### Table of crystals of three elements with net spin moment per atom and Fermi velocity

Below are net spin moment per atom and Fermi velocity for 17 crystals of three elements. All numbers come from our own AM05 calculations in VASP. Before these calculations, another method, PBE, relaxes the crystal structures.

| crystal | net moment per atom (μB) | mean Fermi velocity (×10⁵ m/s) |
|---|---|---|
| MgTiCu2 (P4/mmm) | 0.10 | 3.308 |
| Fe2CoPd (P4/mmm) | 1.93 | 3.257 |
| MnCrP2 (P-3m1) | 0.33 | 2.773 |
| Al2CoRh (P4/mmm) | 0.05 | 3.330 |
| TiAl2Pt (Heusler) | 0.50 | 2.482 |
| NiPdRu (Fmm2) | 0.00 | 2.748 |
| CoNiPt2 (Pmmm) | 0.84 | 3.062 |
| NiAgRu (Fmm2) | 0.34 | 2.353 |
| FeNi2Pt (P-6m2) | 1.06 | 2.919 |
| NbVC2 (P-6m2) | 0.12 | 2.734 |
| MnGaNi2 (I4/mmm) | 1.03 | 4.184 |
| HfVN2 (P-3m1) | 0.24 | 2.803 |
| MnCrSb2 (P-3m1) | 1.43 | 4.191 |
| MnInNi2 (Heusler) | 1.06 | 4.643 |
| Al2CoPt (P4/mmm) | 0.18 | 5.621 |
| Al2CoNi (P4/mmm) | 0.12 | 4.184 |
| CrMoN2 (R-3m) | 0.69 | 3.495 |

The net spin moment per atom is largest for Fe2CoPd (1.93 μB) and smallest for NiPdRu (0.00 μB). In this table the net spin moment per atom and the Fermi velocity show no clear relation.